## Calculated distance to the site's neighbours and substitution energy for point defects in crystals that contain carbon

Values of distance to the site's neighbours and substitution energy for 12 point defects in crystals that contain carbon. They were calculated in UPET with PET-OMAD-S.

| crystal | crystal structure | defect | mean distance to neighbours (Å) | substitution energy (eV) |
|---|---|---|---|---|
| SiC | P6_3mc | B-doped, cell of 32 atoms | 1.93 | 2.015 |
| MoSiC2 | P3m1 | Al-doped, cell of 32 atoms | 2.00 | 0.747 |
| Si5SnC6 | P3m1 | P-doped, cell of 48 atoms | 2.16 | 1.081 |
| Ti3CN2 | P-3m1 | Hf-doped, cell of 24 atoms | 2.19 | 0.284 |
| SnC | R-3m | Li-doped, cell of 28 atoms | 2.20 | 0.050 |
| Hf2TiC2N | I4mm | Zr-doped, cell of 30 atoms | 2.27 | 0.121 |
| NbSi3C4 | P3m1 | P-doped, cell of 32 atoms | 2.30 | 0.555 |
| NbC | I4/mmm | N-doped, +1.6% biaxial strain in the (001) plane, cell of 32 atoms | 2.33 | -1.361 |
| TaC | I4/mmm | P-doped, −1.6% biaxial strain in the (001) plane, cell of 32 atoms | 2.38 | 2.156 |
| Si4GeC | P3m1 | Sb-doped, cell of 24 atoms | 2.40 | 0.704 |
| ZrHfAl4C5 | R3m | Si-doped, cell of 33 atoms | 2.53 | 1.503 |
| Cr2AlC | P6_3/mmc | In-doped, cell of 32 atoms | 2.78 | 0.995 |

Sorting by substitution energy does not put the distance to the site's neighbours in any clear order.

Neutral defects only. Atoms added or removed come from or go to the pure elements.